Below are the band gaps of 10 crystals of two elements. None of these numbers are measured. They come from r2SCAN+D3(BJ) calculations done in GPAW. For the structures themselves, a relaxation with PBE+D3(BJ) was done first, and these calculations start from it. Keep in mind that the average atomic mass is simply worked out from the formula and involves no calculation of the crystal.

```
crystal         band gap (eV)  mean atomic mass (u)
In2Te3 (P3m1)            0.00                   122
CuSe3 (P4/mmm)           0.00                    75
CuTe (Pmmn)              0.00                    96
InTe (C2/m)              0.36                   121
CuS2 (Pnnm)              0.00                    43
AuSe3 (P4/mmm)           0.00                   108
GaTe (R3m)               0.35                    99
BeCl2 (Ibam)             7.11                    27
BiI3 (R-3)               2.68                   147
BaSe2 (I4/mmm)           1.27                    98
```

In this table there is no clear relation between the band gap and the mean atomic mass.